## Films with (001) faces, ionisation energy, minimum direct gap and electron affinity

I ran optB88-vdW calculations in CP2K on 7 films with (001) faces to get their ionisation energy, minimum direct gap and electron affinity. The table gives the results. The crystal structures were relaxed beforehand with PBE, not with the method used here.

\begin{tabular}{lrrrrr}
\hline
crystal & crystal structure & film & ionisation energy (eV) & minimum direct gap (eV) & electron affinity (eV) \\
\hline
SiGeO4(001) & P2\_1 & 14.3 Å & 8.27 & 2.6 & 5.7 \\
TiGe2O6(001) & C2 & 5.9 Å & 8.06 & 2.8 & 5.3 \\
GeO2(001) & – & 9 Å, O at the surface & 7.28 & 0.5 & 6.8 \\
Si(001) & diamond & 9.6 Å, H-capped & 5.31 & 1.6 & 3.7 \\
TiWO4(001) & P2\_1/c & 9.9 Å & 5.28 & 0.6 & 5.0 \\
PtBiTe(001) & P2\_13 & 6.8 Å & 4.50 & 0.2 & 4.3 \\
ScN(001) & rock salt & 9.0 Å & 3.85 & 0.1 & 3.7 \\
\hline
\end{tabular}

Of all entries, TiGe2O6(001) comes out with the largest minimum direct gap (2.8 eV), while ScN(001) has the smallest (0.1 eV). There is a tendency for the minimum direct gap to be larger in crystals whose ionisation energy is higher, but it does not hold for every pair. SiGeO4(001) does not fit this: its ionisation energy is higher than that of TiGe2O6(001) (8.27 eV against 8.06 eV), yet its minimum direct gap is smaller (2.6 eV against 2.8 eV). Averaged over the 3 crystals that contain germanium, the minimum direct gap is 2.0 eV. For the rest it is 0.6 eV.